Using VASP and LDA+U, we calculated the net spin moments per atom for 8 crystals that contain chlorine, and the table shows the results. For the geometry, an earlier relaxation with rVV10 was used. Mean atomic masses need no calculations of this kind, since the formula fixes them.

```
crystal,structure,mean atomic mass (u),net moment per atom (μB)
CrAlCl2O2,Pmm2,30.3,0.500
MnCrAl2Cl4O4,Fmm2,30.6,0.583
CdNiCl4,C2/m,52.2,0.333
CoCl2,R-3m,43.3,1.000
FeCl3,R-3,40.5,0.000
MnAlCl2O2,Pmm2,30.8,0.667
FeClO,Pmmn,35.8,1.667
CrCl3,R-3,39.6,0.000
```

Whatever the net spin moment per atom, the mean atomic mass seems to go its own way in this table. The 4 crystals that contain oxygen have a mean net spin moment per atom of 0.854 μB, compared with 0.333 μB for the rest.

These calculations say nothing about whether each crystal can be made in practice. Some of them exist only on paper.